# Computed maximum gap near the Fermi level and maximum atomic spin moment of point defects in crystals that contain magnesium

Here 6 point defects in crystals that contain magnesium are listed with maximum gap near the Fermi level and maximum atomic spin moment. These values were calculated in Quantum ESPRESSO 7.5 with PBE+D3(BJ). The crystal structures had been relaxed beforehand with PBEsol.

```
crystal    crystal structure                                   defect  max. gap near the Fermi level (eV)  max. spin moment of an atom (μB)
MgZnO2                  P3m1               Cu-doped, cell of 32 atoms                                0.84                               0.6
Mg2ZnCdO4               P3m1             Cd vacancy, cell of 31 atoms                                1.29                               0.4
Mg4AsCl5               P-62m               Te-doped, cell of 30 atoms                                1.74                               0.4
MgGeO3                  C2/m                                   25% In                                2.52                               0.3
MgGeN2                  R-3m  far pair of C dopants, cell of 28 atoms                                1.93                               0.3
MgCdSn2O6                 R3                                   25% Al                                2.02                               0.1
```

The maximum gap near the Fermi level is largest for MgGeO3 with 25% In (2.52 eV). It is smallest for Cu-doped MgZnO2 (0.84 eV). Crystals with a larger maximum atomic spin moment mostly have a smaller maximum gap near the Fermi level. The rule has exceptions. One exception is MgGeO3 with 25% In. Its maximum atomic spin moment of 0.3 μB exceeds the 0.1 μB of MgCdSn2O6 with 25% Al. Its maximum gap near the Fermi level, 2.52 eV, is nevertheless larger than the 2.02 eV of MgCdSn2O6 with 25% Al.